This entry records outward shift of the neighbours and maximum shift of a host atom of 14 point defects in crystals that contain aluminium. The values were calculated with PBE, using the unnamed code.

```
crystal     crystal structure                                                       defect  mean outward shift of neighbours (Å)  max. shift of a host atom (Å)
La2AlFeO6                 R-3                          Fe-on-La antisite, cell of 40 atoms                                 -0.40                          0.408
Al2InSb3                   Cm                   In vacancy (site 1 of 2), cell of 23 atoms                                 -0.25                          0.307
AlGaIn5N7                 R3m            Al-on-In antisite (site 3 of 5), cell of 42 atoms                                 -0.21                          0.249
Al4GaP5                  Imm2          P vacancy (next to 3 Al and 1 Ga), cell of 29 atoms                                 -0.20                          0.319
Al13Os4                  C2/m                   Al vacancy (site 2 of 7), cell of 33 atoms                                 -0.17                          1.035
ScAlIn2O4               P-3m1                          Al-on-Sc antisite, cell of 32 atoms                                 -0.12                          0.124
AlGa4In3P8                 Pm            Ga-on-In antisite (site 2 of 3), cell of 32 atoms                                 -0.12                          0.135
V2AlO4               I4_1/amd                           Al-on-V antisite, cell of 28 atoms                                 -0.12                          0.143
GaAlAs2                   R3m  Ga-on-As antisite (next to 1 Al and 3 Ga), cell of 64 atoms                                  0.00                          0.056
Al4CoCu2Ir               Cmm2                          Ir-on-Cu antisite, cell of 32 atoms                                  0.02                          0.087
AlInAs2                  Ima2  Al-on-As antisite (next to 1 Al and 3 In), cell of 32 atoms                                  0.04                          0.190
Al6CoIr5                 Cmmm            Al-on-Ir antisite (site 3 of 3), cell of 36 atoms                                  0.05                          0.063
Al2AsP                   R-3m                                 Al vacancy, cell of 51 atoms                                  0.08                          0.136
Al2CoRu               Heusler                          Al-on-Co antisite, cell of 32 atoms                                  0.11                          0.111
```

A tendency showed between outward shift of the neighbours and maximum shift of a host atom: as one rose, the other mostly fell. Against this tendency, the Al-on-As antisite in AlInAs2 had a larger outward shift of the neighbours than the Al-on-Sc antisite in ScAlIn2O4 (0.04 Å and -0.12 Å) but a larger maximum shift of a host atom (0.190 Å and 0.124 Å). Of the crystals listed, the Al vacancy in Al13Os4 had the largest maximum shift of a host atom, 1.035 Å, and the Ga-on-As antisite in GaAlAs2 the smallest maximum shift of a host atom, 0.056 Å.